**Point defects in crystals that contain arsenic: maximum shift of a host atom, outward shift of the neighbours and defect formation energy**

The maximum shift of a host atom, outward shift of the neighbours and defect formation energy were calculated for 20 point defects in crystals that contain arsenic. The method is PBEsol. The program is VASP 6.6.1.

| crystal | crystal structure | defect | max. shift of a host atom (Å) | mean outward shift of neighbours (Å) | defect formation energy (eV) |
|---|---|---|---|---|---|
| TaSiAs | P4/nmm | Si vacancy, cell of 23 atoms | 0.09 | -0.03 | 2.29 |
| AlGa3As2N2 | Cmm2 | Ga vacancy (site 2 of 2), cell of 31 atoms | 0.60 | 0.34 | 1.20 |
| Al2Ga6AsP7 | P3m1 | P-on-Ga antisite (site 2 of 6), cell of 48 atoms | 0.04 | 0.03 | 2.54 |
| KMnAs | P4/nmm | As-on-Mn antisite, cell of 24 atoms | 0.23 | 0.23 | 1.51 |
| AlGa2InAs4 | Pm | Al vacancy, cell of 31 atoms | 0.67 | -0.29 | 3.27 |
| K2Be2AsP | P-6m2 | Be-on-As antisite, cell of 24 atoms | 0.02 | 0.02 | 4.74 |
| Al5InSb3As3 | P3m1 | Al-on-Sb antisite (site 3 of 3), cell of 36 atoms | 0.13 | -0.07 | 2.33 |
| Ba2AuPtAs2 | P-6m2 | Au vacancy, cell of 23 atoms | 0.05 | -0.02 | 1.25 |
| Al7GaAs8 | C2/m | Al vacancy (site 4 of 4), cell of 31 atoms | 0.21 | 0.03 | 1.80 |
| Ga2AsP | R3m | As-on-P antisite, cell of 28 atoms | 0.07 | 0.07 | 0.15 |
| Ga3B4As7 | R3m | Ga vacancy (site 1 of 3), cell of 41 atoms | 0.43 | -0.36 | 0.65 |
| Ga2AsN | P-4m2 | N vacancy, cell of 31 atoms | 0.44 | -0.02 | 1.18 |
| Al2In3SbAs4 | R3m | As vacancy (site 2 of 4), cell of 29 atoms | 0.64 | -0.43 | 2.20 |
| SrMn2As2 | P-3m1 | Mn vacancy, cell of 29 atoms | 0.11 | 0.04 | 0.63 |
| In3AsPN | P3m1 | P vacancy, cell of 23 atoms | 0.89 | -0.27 | 1.61 |
| In6As5P | Cm | In vacancy (site 6 of 6), cell of 23 atoms | 0.35 | -0.28 | 3.40 |
| GaInAsN | P3m1 | Ga vacancy (site 1 of 3), cell of 35 atoms | 0.55 | 0.16 | 2.90 |
| Be2Si2As3P | Pm | Be-on-As antisite (site 1 of 3), cell of 32 atoms | 0.15 | 0.02 | 3.51 |
| Al4Sb2AsP | R3m | Sb-on-Al antisite (next to 1 As and 3 P), cell of 32 atoms | 0.28 | 0.18 | 1.89 |
| CoAs2 | P2_1/c | As vacancy (site 2 of 2), cell of 35 atoms | 0.14 | 0.06 | 2.43 |

- The largest value of the defect formation energy is 4.74 eV, for the Be-on-As antisite in K2Be2AsP. The smallest is 0.15 eV, for the As-on-P antisite in Ga2AsP.
- No clear tendency connects the defect formation energy with the outward shift of the neighbours in these crystals.
- The Ga vacancy in AlGa3As2N2 and the N vacancy in Ga2AsN are close in defect formation energy (1.20 eV and 1.18 eV). They are far apart in outward shift of the neighbours (0.34 Å and -0.02 Å).

The defects are neutral. Their energies are for atoms exchanged with the pure elements.